# Crystals that contain aluminium: volume per atom, formation energy and net spin moment per atom

Each of the 8 crystals that contain aluminium in the table was calculated with PBEsol in VASP, and the columns give the volume per atom, formation energy and net spin moment per atom that came out.

| crystal | structure | volume per atom (Å³) | formation energy (eV/atom) | net moment per atom (μB) |
|---|---|---|---|---|
| AlCo3Cu | P2/m | 11.160 | 0.0352 | 0.73 |
| AlFe2Co4Ge | P4/nmm | 11.214 | -0.2841 | 1.32 |
| AlFe2 | cubic Laves | 11.889 | -0.1349 | 1.01 |
| Al4CoPtRh2 | Cmmm | 12.996 | -0.9272 | 0.03 |
| MnAl5Co2AuPt | Pm | 13.001 | -0.5380 | 0.13 |
| Mn2AlAs3 | P-6m2 | 16.497 | -0.1014 | 0.96 |
| TiAlInP3 | P3m1 | 22.345 | -0.3276 | 0.15 |
| Cr2AlSbSe6 | R3 | 22.898 | -0.4760 | 0.60 |

Sorted from the highest formation energy to the lowest formation energy, the list starts with AlCo3Cu at 0.0352 eV/atom and ends with Al4CoPtRh2 at -0.9272 eV/atom. If you compare two crystals from the table, the one with the larger net spin moment per atom usually also has the higher formation energy. An example that breaks the trend is AlFe2Co4Ge, which has a larger net spin moment per atom than AlCo3Cu (1.32 μB and 0.73 μB) but a formation energy that is lower (-0.2841 eV/atom and 0.0352 eV/atom).